The table below gives calculated band gaps for 8 crystals of three elements, obtained with revTPSS as implemented in VASP 6.6.1. Before these calculations, all geometries had been optimised using r2SCAN+D3(BJ). Unlike the other columns, the mean atomic mass comes straight from the composition and involves no calculation of the crystal.

| crystal | structure | band gap (eV) | mean atomic mass (u) |
|---|---|---|---|
| MoTeSe | Pm | 0.00 | 100.8 |
| TaMo3S8 | P-6m2 | 0.00 | 60.4 |
| MgSiN2 | P-6m2 | 0.00 | 20.1 |
| ZrSn3S8 | C2/m | 0.59 | 58.7 |
| In2TeSe | C2/m | 0.67 | 109.1 |
| ScB5N6 | P-62m | 2.40 | 15.3 |
| AlB5N6 | P-62m | 4.00 | 13.8 |
| Mg2H2O3 | P-3m1 | 4.39 | 14.1 |

On the whole, mean atomic mass and band gap move in opposite directions: where the mean atomic mass is higher, the band gap tends to be smaller. One counter-example is In2TeSe, whose mean atomic mass of 109.1 u is higher than the 20.1 u of MgSiN2. Even so, its band gap is larger, at 0.67 eV compared with 0.00 eV.